### Table of minimum direct gaps for crystals of two elements

VASP was used with G0W0@PBE to calculate the minimum direct gaps of the 13 crystals of two elements tabulated below. The calculations use structures previously relaxed with a different method, r2SCAN. Mean atomic mass depends only on the formula, so it is listed as given rather than computed.

| crystal | structure | minimum direct gap (eV) | mean atomic mass (u) |
|---|---|---|---|
| CaF2 | fluorite | 10.84 | 26.0 |
| SrO2 | I4/mmm | 5.08 | 39.9 |
| Li3As | P6_3/mmc | 2.69 | 23.9 |
| OsSb2 | Pnnm | 0.98 | 144.6 |
| K3Sb | Fm-3m | 1.44 | 59.8 |
| BAs | zinc blende | 4.11 | 42.9 |
| NaCl | rock salt | 8.06 | 29.2 |
| PtS | P4_2/mmc | 1.33 | 113.6 |
| ZnSe | zinc blende | 2.33 | 72.2 |
| AlN | wurtzite | 5.87 | 20.5 |
| SiGe | P-3m1 | 0.73 | 50.4 |
| SiO2 | P6_222 | 8.93 | 20.0 |
| GeC | zinc blende | 4.35 | 42.3 |

- Sorting the table by mean atomic mass shows that the minimum direct gap is mostly smaller where the mean atomic mass is higher, though not in every case.
- One counter-example is SrO2, whose mean atomic mass of 39.9 u is higher than the 23.9 u of Li3As. Even so, its minimum direct gap is larger, at 5.08 eV compared with 2.69 eV.
- The largest minimum direct gap in the table belongs to CaF2 (10.84 eV), and the smallest to SiGe (0.73 eV).